# Maximum atomic spin moment, distance to the site's neighbours and substitution energy across point defects in crystals that contain aluminium

The table below lists maximum atomic spin moment, distance to the site's neighbours and substitution energy for 6 point defects in crystals that contain aluminium. All values are calculated, using PBEsol in VASP 6.6.1.

| crystal | crystal structure | defect | max. spin moment of an atom (μB) | mean distance to neighbours (Å) | substitution energy (eV) |
|---|---|---|---|---|---|
| AlInCu2O4 | R-3m | Hg-doped, cell of 32 atoms | 0.09 | 2.264 | 4.0 |
| AlBN2 | P3m1 | Si-doped, cell of 36 atoms | 0.09 | 1.775 | 2.2 |
| AlN | wurtzite | Sn-doped, cell of 48 atoms | 0.17 | 2.154 | 5.5 |
| Al2O3 | R-3c | Pb-doped, cell of 40 atoms | 0.28 | 2.245 | 8.5 |
| TiAlCo4 | F-43m | Pb-doped, cell of 24 atoms | 0.50 | 2.822 | 2.1 |
| AlCo | WC type | Pt-doped, cell of 36 atoms | 0.63 | 2.639 | -1.0 |

- The distance to the site's neighbours ranges from 1.775 Å for Si-doped AlBN2 to 2.822 Å for Pb-doped TiAlCo4.
- Crystals with a larger maximum atomic spin moment mostly have a larger distance to the site's neighbours as well. It's a tendency, not a rule.
- It doesn't hold for every pair. Sn-doped AlN has a maximum atomic spin moment of 0.17 μB and Hg-doped AlInCu2O4 one of 0.09 μB. Still, the distance to the site's neighbours of Sn-doped AlN (2.154 Å) is smaller than that of Hg-doped AlInCu2O4 (2.264 Å).

The defect energies assume neutral defects. Atoms are exchanged with the pure elements.